For 12 crystals of space group Fm-3m, we calculated the volume per atom and density with LDA, using VASP. The results are collected in the table below. Unlike the calculated values, the mean atomic mass comes from the formula rather than from the calculations.

| crystal | mean atomic mass (u) | volume per atom (Å³) | density (g/cm³) |
|---|---|---|---|
| K2LiAsF6 | 27.40 | 12.7 | 3.59 |
| Ti3Si | 42.92 | 14.5 | 4.90 |
| ScCu3 | 58.90 | 13.2 | 7.40 |
| Fe3Ge | 60.04 | 10.8 | 9.22 |
| InW2O6 | 64.28 | 12.8 | 8.35 |
| Rb3Sr | 86.01 | 68.8 | 2.07 |
| KCd3 | 94.08 | 24.2 | 6.45 |
| Tc3Sn | 102.43 | 15.1 | 11.28 |
| ZnIn3 | 102.46 | 22.4 | 7.58 |
| MgRe3 | 145.73 | 14.4 | 16.79 |
| Au3Pd | 174.33 | 16.0 | 18.08 |
| Pt3Ir | 194.37 | 14.8 | 21.76 |

As a rule, though not a strict one, the density increases along with the mean atomic mass. One exception is given by Rb3Sr and ScCu3: the mean atomic mass is higher for Rb3Sr (86.01 u) than for ScCu3 (58.90 u), while the density is lower for Rb3Sr (2.07 g/cm³) than for ScCu3 (7.40 g/cm³). Rb3Sr has heavier atoms than ScCu3, yet it is less dense. The reason is the volume per atom, which is 68.8 Å³ for Rb3Sr and 13.2 Å³ for ScCu3.